### Table of Poisson's ratio, elastic constant C11, shear modulus and elastic constant C12, crystals that contain nickel

This memo covers 6 crystals that contain nickel. For each, Poisson's ratio, elastic constant C11, shear modulus and elastic constant C12 were calculated with HSEsol, using the unnamed plane-wave code.

\begin{tabular}{lrrrrr}
\hline
crystal & structure & Poisson's ratio & C11 (GPa) & shear modulus (GPa) & C12 (GPa) \\
\hline
Ta6AlNi & Pm-3 & 0.32 & 390 & 84.45 & 119 \\
SrNiCl6 & R-3m & 0.26 & 11 & 8.08 & 5 \\
SrNiBr6 & R-3m & 0.27 & 11 & 6.53 & 5 \\
SrNiF6 & R-3m & 0.32 & 84 & 26.64 & 49 \\
InNiSn & half-Heusler & 0.30 & 177 & 48.75 & 69 \\
NiPd2Sn & P4/mmm & 0.33 & 263 & 73.96 & 152 \\
\hline
\end{tabular}

The trend is positive. Crystals whose elastic constant C12 is higher usually show a higher Poisson's ratio. InNiSn and SrNiF6 do not fit. With 69 GPa against 49 GPa, InNiSn has the higher elastic constant C12. Its Poisson's ratio, 0.30, is nonetheless lower than that of SrNiF6, 0.32.